Below are calculated values of density and median optical transition energy for 6 crystals that contain carbon. The calculations used r2SCAN+D3(BJ) in VASP 6.6.1.

```
crystal          density (g/cm³)  median optical transition energy (eV)
CO2 (Cmce)                 1.796                                    9.9
Se2C (Cmce)                3.262                                    3.6
ZnCN2 (R-3m)               4.167                                    7.4
Te2C (Cmce)                4.336                                    2.4
ZnCdC2N4 (R-3m)            4.535                                    7.4
CdCN2 (R-3m)               4.809                                    7.5
```

The median optical transition energy ranges from 2.4 eV for Te2C to 9.9 eV for CO2. The median optical transition energy and the density show no clear relation in this table.